Calculated distance to the site's neighbours and substitution energy, vanadium-doped crystals

The following table holds distance to the site's neighbours and substitution energy of 12 vanadium-doped crystals, as computed with MACE-MPA-0+D3(BJ) in MACE.

```
crystal    crystal structure                                                             defect  mean distance to neighbours (Å)  substitution energy (eV)
Si3Ge3N8                  Cc                                          V-doped, cell of 28 atoms                             1.84                      −0.2
SiC                   P6_3mc                                          V-doped, cell of 48 atoms                             1.93                       2.2
ZnS                 wurtzite                                          V-doped, cell of 48 atoms                             2.31                       1.0
WMoSeS3                 P3m1                                          V-doped, cell of 24 atoms                             2.37                       0.1
MoSeS                  P-6m2                                          V-doped, cell of 24 atoms                             2.38                       0.2
W2SeS3                  P3m1  V-doped, +1% biaxial strain in the (0001) plane, cell of 24 atoms                             2.38                       0.1
SnS2               CdI2 type                                          V-doped, cell of 27 atoms                             2.42                      −0.6
Mo4Se5S3                P3m1                                          V-doped, cell of 36 atoms                             2.42                       0.2
ZrSnS4                 P-3m1                                          V-doped, cell of 24 atoms                             2.43                       2.8
PtSnSe2S2               P3m1                                          V-doped, cell of 24 atoms                             2.47                      −0.6
WMoSe4                 P-3m1                                          V-doped, cell of 36 atoms                             2.50                      −0.3
TiSnSe4                 P3m1                                          V-doped, cell of 24 atoms                             2.56                       1.5
```

The distance to the site's neighbours is largest for V-doped TiSnSe4 (2.56 Å) and smallest for V-doped Si3Ge3N8 (1.84 Å). The distance to the site's neighbours does not follow the substitution energy in any clear way here. Averaged over the 7 crystals that contain selenium, the distance to the site's neighbours is 2.44 Å, against 2.19 Å for the rest.